# Volume per atom, maximum zone-centre phonon frequency without LO shift and density of crystals of two elements

SOGGA calculations in VASP supplied the volume per atom, maximum zone-centre phonon frequency without LO shift and density of the 14 crystals of two elements in the following table. Only the mean atomic mass is not a computed value. It is given by the formula of each crystal.

| crystal | structure | volume per atom (Å³) | max. phonon at Γ, no LO shift (cm⁻¹) | density (g/cm³) | mean atomic mass (u) |
|---|---|---|---|---|---|
| PtPb2 | fluorite | 24.77 | 107.37 | 13.62 | 203.16 |
| PtSn | NiAs type | 19.80 | 195.50 | 13.16 | 156.90 |
| Cd2Pt | antifluorite | 20.99 | 146.13 | 11.07 | 139.97 |
| WMo3 | Fm-3m | 15.35 | 233.00 | 12.75 | 117.92 |
| Nb3W | Fm-3m | 16.80 | 242.34 | 11.43 | 115.64 |
| TaNb3 | Fm-3m | 17.42 | 215.87 | 10.95 | 114.92 |
| PdSn | NiAs type | 19.51 | 229.05 | 9.58 | 112.56 |
| InAs | zinc blende | 27.95 | 211.19 | 5.64 | 94.87 |
| V3W | Fm-3m | 13.56 | 293.40 | 10.31 | 84.17 |
| ZnSe | zinc blende | 22.16 | 213.56 | 5.41 | 72.18 |
| CoNi3 | Cu3Au type | 10.29 | 296.97 | 9.48 | 58.75 |
| NbN | WC type | 10.56 | 557.29 | 8.40 | 53.46 |
| Cu2O | Pn-3m | 12.52 | 660.42 | 6.33 | 47.70 |
| GeO2 | rutile | 9.37 | 822.20 | 6.18 | 34.88 |

Of the crystals in the table, GeO2 has the highest maximum zone-centre phonon frequency without LO shift, at 822.20 cm⁻¹, and PtPb2 the lowest, at 107.37 cm⁻¹. Sorting the table by maximum zone-centre phonon frequency without LO shift shows the volume per atom decreasing for the most part. The tendency fails for InAs relative to Cd2Pt: the maximum zone-centre phonon frequency without LO shift is higher for InAs (211.19 cm⁻¹, as against 146.13 cm⁻¹), whereas the volume per atom is larger (27.95 Å³, as against 20.99 Å³). For the 3 crystals that contain platinum, the mean maximum zone-centre phonon frequency without LO shift comes to 149.67 cm⁻¹. The remaining crystals average 361.39 cm⁻¹.